### Maximum gap near the Fermi level and maximum atomic spin moment across point defects in crystals that contain gallium

Each row is one of 11 point defects in crystals that contain gallium, with its maximum gap near the Fermi level and maximum atomic spin moment as calculated with r2SCAN+D3(BJ) in GPAW 26.7.0. For the structures, we used ones already relaxed with PBE, a separate method from the one used here.

```
crystal      crystal structure                                                                  defect  max. gap near the Fermi level (eV)  max. spin moment of an atom (μB)
AlGaO3                     R3c                                            Al vacancy, cell of 39 atoms                                3.69                             0.328
CsGaS2                    C2/c                                            Cs vacancy, cell of 31 atoms                                3.60                             0.058
Zn2Al3GaO8                R-3m                                            Zn vacancy, cell of 27 atoms                                3.57                             0.322
Al5GaN6                   P31m                                                                 16.7% C                                3.05                             0.194
GaP                   wurtzite  Ga vacancy, −1.5% biaxial strain in the (0001) plane, cell of 35 atoms                                1.53                             0.119
Al3GaAs2P2                Pmm2                              Al vacancy (site 2 of 3), cell of 31 atoms                                1.27                             0.138
Al4Ga4As3P5                 Cm                              Ga vacancy (site 1 of 4), cell of 31 atoms                                1.24                             0.203
Al4GaP5                    R3m                              Al vacancy (site 3 of 4), cell of 29 atoms                                1.06                             0.260
GaAlN2                   P-4m2                                              Ge-doped, cell of 32 atoms                                0.77                             0.164
Ga3AlAs4                    Cm                              Ga vacancy (site 1 of 3), cell of 31 atoms                                0.64                             0.180
Al2GaIn3N6                P3m1                                              Si-doped, cell of 36 atoms                                0.33                             0.203
```

Sorting these crystals by maximum atomic spin moment tells us nothing clear about their maximum gap near the Fermi level. Averaging the maximum gap near the Fermi level over the 3 crystals that contain arsenic gives 1.05 eV. Over the others it gives 2.20 eV. If we look down the maximum gap near the Fermi level column, the Al vacancy in AlGaO3 has the largest maximum gap near the Fermi level, 3.69 eV, while Si-doped Al2GaIn3N6 has the smallest maximum gap near the Fermi level, 0.33 eV.